## Table of change in volume per atom and distance to the site's neighbours for a set of point defects in crystals that contain zirconium

The following table gives calculated values for 16 point defects in crystals that contain zirconium. The change in volume per atom and distance to the site's neighbours were computed with PET-MAD-S 1.6, and all runs were performed with UPET.

| crystal | crystal structure | defect | change in volume (%) | mean distance to neighbours (Å) |
|---|---|---|---|---|
| ZrGaH3 | Cmcm | F-doped, cell of 30 atoms | 2.58 | 2.20 |
| ZrTaN2 | P-6m2 | V-doped, cell of 36 atoms | −1.26 | 2.22 |
| Zr2HfTiN4 | Cmmm | 6.25% C | 0.48 | 2.22 |
| Zr4Al2CN | P-3m1 | Hf-doped, cell of 32 atoms | −0.28 | 2.23 |
| ZrHf2Ta3N6 | P3m1 | 8.33% Nb | 0.04 | 2.24 |
| Zr2Hf2TiN5 | R3m | Sn-doped, cell of 40 atoms | 0.66 | 2.24 |
| ZrHf3N4 | P4/mmm | Mo-doped, cell of 32 atoms | −1.09 | 2.26 |
| ZrNbCN | R3m | 25% B | 0.99 | 2.27 |
| ZrHf2Ti2N5 | C2/m | Nb-doped, cell of 30 atoms | 0.69 | 2.28 |
| ZrTa4C5 | R-3m | 20% B | 1.63 | 2.28 |
| Zr2HfN3 | P-3m1 | 12.5% Na | −0.08 | 2.35 |
| Zr3N2 | R-3c | 16.7% Pb | 5.53 | 2.64 |
| ZrAl3 | I4/mmm | 4.17% Ga | −0.14 | 2.93 |
| ZrOsP | P-62m | 11.1% Ta | −0.80 | 2.96 |
| ZrZn2 | cubic Laves | Nb-doped, cell of 24 atoms | −1.24 | 3.03 |
| ZrHf2Al | Pmm2 | Ta-doped, cell of 32 atoms | −0.68 | 3.06 |

Of the crystals in the table, Ta-doped ZrHf2Al has the largest distance to the site's neighbours, at 3.06 Å, and F-doped ZrGaH3 the smallest, at 2.20 Å. For these crystals, distance to the site's neighbours and change in volume per atom appear to vary independently of each other. A distinction can be drawn between the 10 crystals that contain nitrogen, with a mean distance to the site's neighbours of 2.29 Å, and the rest, with 2.74 Å. For F-doped ZrGaH3 and V-doped ZrTaN2, the distances to the site's neighbours agree closely, at 2.20 Å and 2.22 Å, whereas the changes in volume per atom, 2.58 % and −1.26 %, are clearly distinct.